Calculated values of transverse speed of sound, Fermi velocity, shear modulus and Poisson's ratio across crystals of the CsCl type

The table below lists the calculated transverse speed of sound, Fermi velocity, shear modulus and Poisson's ratio of 10 crystals of the CsCl type. All values were obtained with PBE in GPAW.

<table>
<tr><th>crystal</th><th>transverse speed of sound (km/s)</th><th>mean Fermi velocity (×10⁵ m/s)</th><th>shear modulus (GPa)</th><th>Poisson's ratio</th></tr>
<tr><td>CsRb</td><td>0.681</td><td>5.323</td><td>0.82</td><td>0.34</td></tr>
<tr><td>SrHg</td><td>1.437</td><td>6.132</td><td>15.16</td><td>0.27</td></tr>
<tr><td>CaHg</td><td>1.663</td><td>7.627</td><td>20.06</td><td>0.27</td></tr>
<tr><td>PdSi</td><td>1.780</td><td>8.578</td><td>24.52</td><td>0.42</td></tr>
<tr><td>LiPd</td><td>2.044</td><td>7.566</td><td>29.07</td><td>0.33</td></tr>
<tr><td>LuAg</td><td>1.746</td><td>6.150</td><td>31.52</td><td>0.31</td></tr>
<tr><td>LuAu</td><td>1.667</td><td>7.238</td><td>38.74</td><td>0.32</td></tr>
<tr><td>NiB</td><td>2.939</td><td>5.813</td><td>62.52</td><td>0.40</td></tr>
<tr><td>NbW</td><td>2.434</td><td>7.740</td><td>80.40</td><td>0.35</td></tr>
<tr><td>ReMo</td><td>2.855</td><td>6.000</td><td>124.26</td><td>0.32</td></tr>
</table>

The Fermi velocity does not follow the Poisson's ratio in any evident way across this set. The highest Fermi velocity in the table belongs to PdSi (8.578 ×10⁵ m/s), and the lowest belongs to CsRb (5.323 ×10⁵ m/s).